**Calculated effective electron mass and minimum direct gap of crystals that contain indium**

We calculated the effective electron mass and minimum direct gap of 9 crystals that contain indium with mBJ, using VASP, and collect the results in the table below. Structural relaxation had been carried out separately with r2SCAN before the properties were computed. The mean atomic mass is included for reference and is fixed by the formula, independent of the calculations.

| crystal | structure | electron mass (mₑ) | mean atomic mass (u) | minimum direct gap (eV) |
|---|---|---|---|---|
| AlInAg2Te4 | I-4 | 0.161 | 108.5 | 1.39 |
| Al2In4SbAs5 | Cm | 0.074 | 84.1 | 0.47 |
| In4AsP3 | I-42m | 0.097 | 78.4 | 1.28 |
| In2Cd3SnO8 | Cm | 0.286 | 58.1 | 2.03 |
| InAsS4 | I-4 | 1.112 | 53.0 | 3.15 |
| AlGa3In2N6 | P31m | 0.223 | 45.8 | 2.38 |
| InAsO4 | Cmmm | 0.285 | 42.3 | 2.07 |
| Sc2In2BN5 | R3m | 0.489 | 40.0 | 2.25 |
| Al3Ga3In2N8 | Pm | 0.279 | 39.5 | 2.04 |

Of all entries, the effective electron mass is largest for InAsS4, at 1.112 mₑ, and smallest for Al2In4SbAs5, at 0.074 mₑ. A larger effective electron mass is, for most of the crystals, accompanied by a larger minimum direct gap. For In2Cd3SnO8 and AlGa3In2N6 the trend is reversed: In2Cd3SnO8 has the larger effective electron mass of the two (0.286 mₑ against 0.223 mₑ), while its minimum direct gap is smaller (2.03 eV against 2.38 eV). Separating the 4 crystals that contain aluminium from the rest gives mean values of the effective electron mass of 0.184 mₑ and 0.454 mₑ, respectively.